Calculated volume per atom and density for crystals of two elements

The unnamed code was used with PBE to calculate volume per atom and density. The calculations cover 9 crystals of two elements. The table below gives the results. The mean atomic mass is fixed by the composition. The calculations play no part in it.

```
crystal    structure  volume per atom (Å³)  density (g/cm³)  mean atomic mass (u)
GeSn2       I4_1/amd                  32.3             5.32                103.35
Cd2Mo         P6/mmm                  18.9             9.41                106.92
TiIn4         I4/mmm                  25.2             6.69                101.43
Si2C          P6/mmm                  16.9             2.23                 22.73
CuI            I-4m2                  28.1             5.63                 95.22
CoH3       ReO3 type                   7.8             3.29                 15.49
TiAl     zinc blende                  27.4             2.27                 37.42
Nb3As2         Pm-3m                  21.5             6.63                 85.71
SiB5            Pmmm                   9.8             2.33                 13.69
```

For Cd2Mo, the density is 9.41 g/cm³. No other crystal in the table reaches this value. At the other end, Si2C has the lowest density, 2.23 g/cm³. In this table, a higher mean atomic mass tends to go with a higher density. The tendency has exceptions. The tendency does not hold for every pair. For GeSn2, the mean atomic mass is higher than for Nb3As2 (103.35 u and 85.71 u), but the density is lower (5.32 g/cm³ and 6.63 g/cm³). Although the atoms of GeSn2 are heavier than those of Nb3As2, GeSn2 has the lower density. This follows from the larger room its atoms occupy, with a volume per atom of 32.3 Å³ against 21.5 Å³.